**Calculated formation energy and mean nearest-neighbour distance of crystals of space group C2/m**

For 10 crystals of space group C2/m, we calculated formation energy and mean nearest-neighbour distance with r2SCAN, using VASP. The results are given in the following table.

| crystal | formation energy (eV/atom) | mean nearest-neighbour distance (Å) |
|---|---|---|
| HgN2 | 0.0595 | 1.8641 |
| ZrTi2N3 | −1.9320 | 2.1445 |
| Hf2Ti3NbC6 | −1.0252 | 2.2100 |
| Co2NiRuSi8 | −0.3805 | 2.3048 |
| NbP2 | −0.7704 | 2.4576 |
| Mg2ZnCdS4 | −1.1576 | 2.5897 |
| W2MoSi4Ge2 | −0.2051 | 2.5951 |
| Al3Cu | −0.0483 | 2.6615 |
| BaAg2SnS4 | −0.7510 | 2.6819 |
| Sc5Al2Sb7 | −0.7126 | 2.8959 |

No clear connection between the mean nearest-neighbour distance and the formation energy can be seen in these data. The mean nearest-neighbour distance is almost equal for Mg2ZnCdS4 (2.5897 Å) and W2MoSi4Ge2 (2.5951 Å), whereas the formation energy is −1.1576 eV/atom for the former and −0.2051 eV/atom for the latter.